### Crystals that contain palladium: transverse speed of sound, Poisson's ratio, minimum optical phonon frequency and formation energy

Each of the 12 crystals that contain palladium in the table was calculated with MACE-MPA-0 using MACE 0.3.16, and the columns give their transverse speed of sound, Poisson's ratio, minimum optical phonon frequency and formation energy.

```
crystal,structure,transverse speed of sound (km/s),Poisson's ratio,min. optical phonon at Γ (cm⁻¹),formation energy (eV/atom)
Th2Au3Pd,P-6m2,1.08,0.4268,39.3,-0.73
NiPdSn4,P4/mmm,1.65,0.3714,60.1,-0.27
PdO2,I4_1/amd,2.72,0.3488,81.3,-0.32
Al2Pd,P-62m,2.71,0.3454,59.9,-0.62
NiPdGe2,P2_1/m,2.23,0.3350,82.0,-0.37
LaZnPd2,P6_3/mmc,1.87,0.3292,48.9,-0.77
Ni2Pd,Immm,2.72,0.3230,139.3,0.04
Ni2PdPt,P4/mmm,2.48,0.3225,94.7,-0.03
Ni5Pd,C2/m,2.98,0.3174,121.2,0.04
NiPdSi2,P2_1/m,3.11,0.3160,105.9,-0.52
FeNiPdPt,Pmmm,2.57,0.3116,114.9,-0.14
MnCoPd2,Pmmm,2.72,0.3034,105.3,-0.07
```

- If the crystals are compared in pairs, the one with the higher minimum optical phonon frequency mostly has the higher formation energy too.
- NiPdSi2 and NiPdSn4 show that the rule can fail. The minimum optical phonon frequency is higher for NiPdSi2 (105.9 cm⁻¹) than for NiPdSn4 (60.1 cm⁻¹), whereas the formation energy is lower for NiPdSi2 (-0.52 eV/atom) than for NiPdSn4 (-0.27 eV/atom).
- Although the minimum optical phonon frequency is almost equal for NiPdSn4 (60.1 cm⁻¹) and Al2Pd (59.9 cm⁻¹), the formation energy differs markedly, -0.27 eV/atom against -0.62 eV/atom.
- The highest minimum optical phonon frequency in the table belongs to Ni2Pd (139.3 cm⁻¹), the lowest to Th2Au3Pd (39.3 cm⁻¹).
- The 7 crystals that contain nickel have a mean minimum optical phonon frequency of 102.6 cm⁻¹, compared with 66.9 cm⁻¹ for the rest.